## The density of states near the Fermi level, surface energy and mean nearest-neighbour distance of films with (100) faces that contain germanium

The table below lists the density of states near the Fermi level, surface energy and mean nearest-neighbour distance of 8 films with (100) faces that contain germanium. I calculated all values with PBEsol in Quantum ESPRESSO 7.5.

```
crystal,crystal structure,film,DOS within 0.2 eV of the Fermi level (states/eV per atom),surface energy (J/m²),mean nearest-neighbour distance (Å)
SrFePdGe2(100),I-4m2,6.4 Å,0.62,1.23,2.548
LaPd2Ge2(100),I4/mmm,8.7 Å,0.63,1.32,2.599
ZrPtGe2(100),Pmn2_1,8.2 Å,0.52,1.37,2.591
HfNiGe2(100),Pmn2_1,7.8 Å,0.54,1.45,2.467
MgMnGe(100),P4/nmm,7.7 Å,0.67,1.50,2.524
TiTaSi2Ge2(100),C2,6.4 Å,0.57,1.97,2.574
HfTiCu2Ge2(100),I4mm,5.5 Å,0.86,2.26,2.517
MoSiGe(100),I4mm,11.4 Å,0.59,2.58,2.586
```

The highest surface energy in the table belongs to MoSiGe(100), at 2.58 J/m², and the lowest to SrFePdGe2(100), at 1.23 J/m². There is no clear tendency linking the surface energies and the mean nearest-neighbour distances of these crystals.